Below are the defect formation energy and maximum shift of a host atom of 10 point defects in crystals that contain magnesium. We calculated them with PET-OMat-S, using UPET.

| crystal | crystal structure | defect | defect formation energy (eV) | max. shift of a host atom (Å) |
|---|---|---|---|---|
| CaMgNi4 | F-43m | Ni-on-Mg antisite, cell of 24 atoms | 1.5 | 0.1 |
| Mg | fcc | Mg interstitial, cell of 28 atoms | 2.4 | 0.4 |
| Mg4ZrSi2SnN8 | P1 | Sn-on-Si antisite (site 2 of 2), cell of 32 atoms | 3.7 | 0.3 |
| Li2Mg3As2S | P4/mmm | As vacancy, cell of 31 atoms | 1.8 | 0.5 |
| MgZn2CdO4 | Cm | Zn vacancy (site 1 of 2), cell of 31 atoms | 5.6 | 0.3 |
| Mg2Cd4Se3S3 | P-3m1 | Cd-on-Mg antisite, cell of 36 atoms | 1.8 | 0.1 |
| MgSe | wurtzite | Mg interstitial, cell of 37 atoms | 2.4 | 0.2 |
| Mg6ZnO7 | C2/m | Mg vacancy (site 2 of 3), cell of 41 atoms | 7.8 | 0.1 |
| MgSb2O6 | P4_2/mnm | Mg vacancy, cell of 35 atoms | 9.7 | 0.1 |
| MgZn3Cd2O6 | P3m1 | Mg-on-Zn antisite (site 2 of 3), cell of 36 atoms | -2.4 | 0.0 |

The Mg vacancy in MgSb2O6 has the highest defect formation energy in the table, at 9.7 eV. The Mg-on-Zn antisite in MgZn3Cd2O6 has the lowest defect formation energy, at -2.4 eV. There is no clear link between defect formation energy and maximum shift of a host atom in this table. These are neutral defects. The pure elements serve as the source and sink of atoms for their energies.